All values in the following table come from HSE06 calculations in VASP and give the ionisation energy and band gap of 8 films that contain lithium. The geometries were taken from an earlier relaxation with PBEsol.

| crystal | crystal structure | film | ionisation energy (eV) | band gap (eV) |
|---|---|---|---|---|
| LiBeAs(100) | P4/nmm | 3.7 Å | 4.320 | 2.073 |
| Li3P(10-10) | P6_3/mmc | 14.6 Å | 4.172 | 0.848 |
| LiMgN(101) | – | 12 Å, Li at the surface | 3.865 | 2.119 |
| KLi3Mg4N4(101) | – | 12 Å, K at the surface | 1.820 | 0.430 |
| Li3Mg4AgN4(101) | – | 12 Å, Ag at the surface | 3.665 | 0.997 |
| LiMgAs(100) | P4/nmm | 7.9 Å | 3.762 | 0.681 |
| RbLiSe(100) | P4/nmm | 16.0 Å | 4.540 | 2.967 |
| LiNbO3(11-20) | R3c | 5.1 Å | 7.384 | 4.995 |

Of all the crystals in the table, LiNbO3(11-20) has the highest ionisation energy at 7.384 eV, while KLi3Mg4N4(101) has the lowest at 1.820 eV. The ionisation energy and the band gap broadly move together here, with a higher ionisation energy typically paired with a larger band gap. One exception to this is LiBeAs(100), which has a higher ionisation energy than LiMgN(101) (4.320 eV against 3.865 eV), yet its band gap of 2.073 eV is smaller than the 2.119 eV of LiMgN(101).